## Computed maximum zone-centre phonon frequency without LO shift and formation energy for crystals of space group Pmmn

We calculated the maximum zone-centre phonon frequency without LO shift and formation energy of 8 crystals of space group Pmmn with PET-OMat-S, using UPET, and collect the results here. Note that the mean atomic mass comes from the formula alone, not from the calculations.

```
crystal  max. phonon at Γ, no LO shift (cm⁻¹)  formation energy (eV/atom)  mean atomic mass (u)
Ni3Ru                                     277                      0.1103                 69.29
CuAg2Sn                                   155                      0.0364                 99.50
NbVNi4                                    314                     -0.2130                 63.10
Nb2SiC                                    684                     -0.3231                 56.48
SnPbTeS                                   163                     -0.3967                121.39
WMoSi4                                    445                     -0.4095                 65.36
CoSi                                      384                     -0.4245                 43.51
GaPt2Bi                                   194                     -0.4345                167.22
```

In general, crystals with a higher mean atomic mass have a lower maximum zone-centre phonon frequency without LO shift, although the relation is only approximate. One exception is GaPt2Bi, with a mean atomic mass of 167.22 u and a maximum zone-centre phonon frequency without LO shift of 194 cm⁻¹, compared with CuAg2Sn, with a mean atomic mass of 99.50 u and a maximum zone-centre phonon frequency without LO shift of 155 cm⁻¹. Its mean atomic mass is higher, but its maximum zone-centre phonon frequency without LO shift is higher.